This entry collects 10 films with (100) faces. For each one I list the surface energy and mean nearest-neighbour distance, calculated in MACE at the MACE-MPA-0+D3(BJ) level.

```
crystal         crystal structure    film  surface energy (J/m²)  mean nearest-neighbour distance (Å)
Sr2HfSnO6(100)               I4/m  11.4 Å                   1.50                               2.1308
In2O3(100)                   Pbcn  16.0 Å                   1.41                               2.1333
SnO2(100)                P4_2/mnm   7.2 Å                   1.48                               2.0458
LiGaS2(100)                Pmn2_1  13.3 Å                   0.54                               2.2399
K2HgO2(100)                I4/mmm   3.9 Å                   0.47                               2.2112
BaTeS2(100)               P-42_1m   7.2 Å                   0.45                               2.6472
InCu3O2(100)                   P2  13.6 Å                   0.77                               1.9093
HfO2(100)                  rutile   4.8 Å                   1.42                               1.9812
ZnGeN2(100)                Pna2_1   5.5 Å                   1.79                               1.8352
HgTe(100)             zinc blende   4.6 Å                   0.24                               2.7852
```

HgTe(100) has the largest mean nearest-neighbour distance in the table (2.7852 Å), and ZnGeN2(100) has the smallest mean nearest-neighbour distance (1.8352 Å). Crystals with a larger mean nearest-neighbour distance mostly have a lower surface energy, though not in every case. Compare Sr2HfSnO6(100) and InCu3O2(100). The mean nearest-neighbour distance of Sr2HfSnO6(100) is larger (2.1308 Å against 1.9093 Å), and still its surface energy is higher (1.50 J/m² against 0.77 J/m²).